# Calculated Poisson's ratio, minimum direct gap and elastic constant C11 of crystals of space group P4_2/mnm

The Poisson's ratio, minimum direct gap and elastic constant C11 of 12 crystals of space group P4_2/mnm were calculated with PBEsol in VASP, and the results are collected in the following table.

| crystal | Poisson's ratio | minimum direct gap (eV) | C11 (GPa) |
|---|---|---|---|
| ZnSe | 0.3573 | 1.369 | 71.16 |
| ZnS | 0.3899 | 2.237 | 77.00 |
| ZnO | 0.3870 | 0.686 | 150.62 |
| MgAs2O6 | 0.2662 | 0.675 | 248.65 |
| Ta2ZnO6 | 0.3152 | 2.804 | 252.11 |
| ZrO2 | 0.3045 | 3.587 | 254.50 |
| TiO2 | 0.2914 | 1.831 | 275.17 |
| HfO2 | 0.2985 | 3.886 | 284.07 |
| GeO2 | 0.2575 | 1.561 | 296.04 |
| MgP2O6 | 0.2562 | 2.590 | 302.74 |
| BeO | 0.2402 | 7.087 | 330.52 |
| SiO2 | 0.2100 | 5.318 | 424.64 |

Broadly speaking, the crystals with a higher Poisson's ratio are those with a lower elastic constant C11, though the link is a tendency rather than a rule. ZrO2 and MgAs2O6 go against this tendency. ZrO2 has the higher Poisson's ratio (0.3045 against 0.2662), yet its elastic constant C11 is higher: 254.50 GPa against 248.65 GPa. Taking the 4 crystals that contain zinc as one group, we find a mean Poisson's ratio of 0.3624, and for all other crystals 0.2656.